Calculations with the unnamed code at the r2SCAN level furnish the density of states near the Fermi level and basal-plane Drude plasma energy of the 11 crystals that contain tungsten collected in the following table.

| crystal | structure | DOS within 0.2 eV of the Fermi level (states/eV per atom) | basal-plane Drude plasma energy (eV) |
|---|---|---|---|
| V2WCN2 | P3m1 | 0.2 | 2.108 |
| Al5W | R32 | 0.2 | 4.327 |
| WGe | WC type | 0.3 | 2.900 |
| NbWGe4 | P4/mmm | 0.3 | 4.458 |
| WMoC | I4_1md | 0.4 | 4.859 |
| Ta2W3 | R-3m | 0.4 | 6.124 |
| TiWC2 | P-4m2 | 0.4 | 5.292 |
| MgPt2W | P4/mmm | 0.5 | 6.367 |
| WMoN | I4_1md | 0.6 | 5.329 |
| WSiC | I4mm | 0.6 | 6.669 |
| V3W | P4/mmm | 1.4 | 7.338 |

On the whole, crystals with a higher basal-plane Drude plasma energy also have a higher density of states near the Fermi level, though the tendency is not without exceptions. Compare MgPt2W with WMoN: the basal-plane Drude plasma energy is higher for MgPt2W (6.367 eV, against 5.329 eV), whereas the density of states near the Fermi level is lower (0.5 states/eV per atom, against 0.6 states/eV per atom). The basal-plane Drude plasma energy is highest for V3W, with 7.338 eV, and lowest for V2WCN2, with 2.108 eV.